Mean nearest-neighbour distance and formation energy across crystals of three elements

Calculations with PBEsol, run in VASP, supply the mean nearest-neighbour distance and formation energy of the 11 crystals of three elements in the table. The mean atomic mass does not come from the calculations but follows directly from the formula.

```
crystal,structure,mean atomic mass (u),mean nearest-neighbour distance (Å),formation energy (eV/atom)
AgPSe,Pnma,72.61,2.3000,-0.0293
In4CuAu,I422,119.97,2.8101,-0.0967
PdPtSe2,P-3m1,114.86,2.6169,-0.2119
Sn5Te3Se2,R-3m,113.43,3.0604,-0.3481
BaSrSi4,I-4m2,56.22,2.6334,-0.4020
YGaAs2,P-4m2,77.12,2.5655,-0.4778
Ni3IrSi8,Pm-3m,49.41,2.3498,-0.4990
TaNb2C3,C2/m,67.13,2.2193,-0.5524
CsAgCl2,Cmcm,77.92,2.7468,-1.2481
YSc7N8,Cmmm,32.23,2.2315,-2.0385
Rb3MnF6,I4/mmm,42.53,2.1814,-2.6455
```

The mean atomic mass and the mean nearest-neighbour distance mostly rise together in this table. AgPSe and BaSrSi4 run against this trend: AgPSe has the higher mean atomic mass (72.61 u against 56.22 u), yet its mean nearest-neighbour distance is smaller, 2.3000 Å against 2.6334 Å. Of all entries, Sn5Te3Se2 shows the largest mean nearest-neighbour distance (3.0604 Å), while Rb3MnF6 shows the smallest (2.1814 Å).